**Calculated ionisation energy, minimum direct gap, surface energy and mean nearest-neighbour distance of films with (010) faces**

Consider 11 films with (010) faces. For each of them, ionisation energy, minimum direct gap, surface energy and mean nearest-neighbour distance were calculated with PBE, using CP2K, and the results are collected in the table.

<table>
<tr><th>crystal</th><th>crystal structure</th><th>film</th><th>ionisation energy (eV)</th><th>minimum direct gap (eV)</th><th>surface energy (J/m²)</th><th>mean nearest-neighbour distance (Å)</th></tr>
<tr><td>LiBC5(010)</td><td>Amm2</td><td>11.5 Å</td><td>5.22</td><td>1.149</td><td>3.163</td><td>1.531</td></tr>
<tr><td>AlAgSeS(010)</td><td>Cc</td><td>12.2 Å</td><td>5.82</td><td>1.793</td><td>0.354</td><td>2.377</td></tr>
<tr><td>GeSnTeS(010)</td><td>Cm</td><td>8.4 Å</td><td>4.82</td><td>1.091</td><td>0.235</td><td>2.625</td></tr>
<tr><td>Sc4InN5(010)</td><td>Immm</td><td>4.6 Å</td><td>3.93</td><td>1.069</td><td>1.004</td><td>2.172</td></tr>
<tr><td>In3SbAsP(010)</td><td>Imm2</td><td>6.6 Å</td><td>4.63</td><td>0.575</td><td>0.453</td><td>2.676</td></tr>
<tr><td>TiSiO4(010)</td><td>Pmn2_1</td><td>9.0 Å</td><td>7.61</td><td>3.039</td><td>0.559</td><td>1.803</td></tr>
<tr><td>GaInN2(010)</td><td>Pmc2_1</td><td>5.9 Å</td><td>5.14</td><td>0.941</td><td>1.272</td><td>1.984</td></tr>
<tr><td>Ge2TeS(010)</td><td>Cm</td><td>16.1 Å</td><td>4.86</td><td>0.991</td><td>0.263</td><td>2.530</td></tr>
<tr><td>In3Sb2As(010)</td><td>Imm2</td><td>6.8 Å</td><td>4.72</td><td>0.643</td><td>0.389</td><td>2.769</td></tr>
<tr><td>KYC4(010)</td><td>C2/m</td><td>5.8 Å</td><td>5.34</td><td>2.399</td><td>0.704</td><td>1.744</td></tr>
<tr><td>SnS(010)</td><td>Pnma</td><td>8.1 Å</td><td>5.16</td><td>1.177</td><td>0.341</td><td>2.582</td></tr>
</table>

- If the rows are compared pairwise, the one with the higher ionisation energy usually also has the larger minimum direct gap.
- Compare GaInN2(010) with GeSnTeS(010). With 5.14 eV against 4.82 eV, GaInN2(010) has the higher ionisation energy, and still its minimum direct gap is smaller: 0.941 eV against 1.091 eV.
- If only the 4 crystals that contain indium are taken, the mean minimum direct gap is 0.807 eV. Without them it is 1.663 eV.